**A table of sulfur-doped crystals with their maximum gap near the Fermi level and maximum atomic spin moment**

We list below the maximum gap near the Fermi level and maximum atomic spin moment of 7 sulfur-doped crystals. None of these numbers is measured: all come from HSE06@PBE calculations run in GPAW 26.7.0. We did not relax the structures with the same method: that step had already been done with PBEsol.

| crystal | crystal structure | defect | max. gap near the Fermi level (eV) | max. spin moment of an atom (μB) |
|---|---|---|---|---|
| BaClF | P4/nmm | S-doped, cell of 24 atoms | 3.7 | 0.435 |
| MgF2 | Pa-3 | S-doped, cell of 24 atoms | 3.6 | 0.436 |
| AlH6ClO4 | C2/c | S-doped, cell of 48 atoms | 3.6 | 0.454 |
| Rb2ICl | P4/mmm | S-doped, cell of 32 atoms | 2.9 | 0.392 |
| Si3N4 | P31c | S-doped, cell of 28 atoms | 2.8 | 0.187 |
| Si2GeN4 | Pm | S-doped, cell of 28 atoms | 2.1 | 0.070 |
| CsI3 | Pnma | S-doped, cell of 32 atoms | 1.3 | 0.185 |

- The maximum gap near the Fermi level is largest for S-doped BaClF, at 3.7 eV, and smallest for S-doped CsI3, at 1.3 eV.
- Crystals with a larger maximum gap near the Fermi level mostly have a larger maximum atomic spin moment as well.
- S-doped BaClF and S-doped AlH6ClO4 go against this. Although S-doped BaClF has the larger maximum gap near the Fermi level of the two (3.7 eV and 3.6 eV), its maximum atomic spin moment of 0.435 μB is smaller than the 0.454 μB of S-doped AlH6ClO4.